This covers 12 films with (001) faces. For each one the table gives surface energy, mean nearest-neighbour distance and density of states near the Fermi level, calculated with PBEsol in GPAW.

```
crystal       crystal structure    film  surface energy (J/m²)  mean nearest-neighbour distance (Å)  DOS within 0.2 eV of the Fermi level (states/eV per atom)
LuBi(001)             rock salt  15.3 Å                    0.6                                 3.02                                                       0.15
Ge3Sn4(001)                C2/m   6.1 Å                    0.4                                 2.79                                                       0.41
YP(001)               rock salt  16.8 Å                    0.8                                 2.77                                                       0.10
Rh(001)                     fcc  17.0 Å                    2.8                                 2.65                                                       1.40
GaAu(001)                  Pnma  12.7 Å                    1.1                                 2.60                                                       0.34
PtRu2(001)                 Immm   8.2 Å                    3.6                                 2.59                                                       1.60
CoPt(001)                  Pmma  13.7 Å                    2.1                                 2.57                                                       1.15
TaW3Si8(001)               C2/m   7.9 Å                    2.6                                 2.54                                                       0.52
PtAs2(001)                 C2/m  16.6 Å                    0.8                                 2.51                                                       0.41
Co(001)                     fcc  19.0 Å                    3.0                                 2.44                                                       1.15
NiGe(001)                  Pnma   8.6 Å                    1.7                                 2.33                                                       0.49
Co2MoB4(001)               Immm  12.4 Å                    2.7                                 1.93                                                       0.40
```

Crystals with a higher surface energy mostly have a higher density of states near the Fermi level as well. It's a tendency, not a rule. It doesn't hold for every pair. Co2MoB4(001) has a surface energy of 2.7 J/m² and NiGe(001) one of 1.7 J/m². Still, the density of states near the Fermi level of Co2MoB4(001) (0.40 states/eV per atom) is lower than that of NiGe(001) (0.49 states/eV per atom). Group the crystals by whether they contain platinum. The 3 that do have a mean density of states near the Fermi level of 1.05 states/eV per atom. The others come to 0.55 states/eV per atom. The highest density of states near the Fermi level in the table belongs to PtRu2(001) (1.60 states/eV per atom). The lowest belongs to YP(001) (0.10 states/eV per atom).